The table lists the mean nearest-neighbour distance and Poisson's ratio of 16 crystals that contain potassium, calculated with PBEsol in Quantum ESPRESSO.

```
crystal                   mean nearest-neighbour distance (Å)  Poisson's ratio
KZn2BO3F2 (R32)                                         1.766           0.2549
RbKTc2O8 (I-4)                                          1.907           0.2878
KHCl2 (I4/mcm)                                          1.976           0.2689
KCoF3 (cubic perovskite)                                2.180           0.3330
KZnF3 (cubic perovskite)                                2.191           0.3048
KMnF3 (cubic perovskite)                                2.252           0.3209
KTaO2 (P6_3/mmc)                                        2.256           0.2351
RbKCd2F6 (Fm-3m)                                        2.385           0.3361
KLiF2 (P4/mmm)                                          2.450           0.2661
KNa3H4 (Pm-3m)                                          2.525           0.1892
K2PtCl4 (P4/mmm)                                        2.554           0.2572
K3TeF (Pm-3m)                                           2.823           0.2252
CsK3H4 (Pm-3m)                                          2.905           0.2136
KAg3Br4 (Pm-3m)                                         2.929           0.3712
K4IF3 (Pm-3m)                                           3.031           0.2653
K2IBr (P4/mmm)                                          3.388           0.2829
```

Of the crystals in the table, KAg3Br4 has the highest Poisson's ratio (0.3712) and KNa3H4 has the lowest Poisson's ratio (0.1892). No clear connection between the Poisson's ratio and the mean nearest-neighbour distance can be read from this table. A mean Poisson's ratio of 0.2239 is found for the 3 crystals that contain hydrogen, against 0.2877 for the remaining ones. KHCl2 and K4IF3 have nearly the same Poisson's ratio (0.2689 and 0.2653), but clearly different values of mean nearest-neighbour distance: 1.976 Å and 3.031 Å.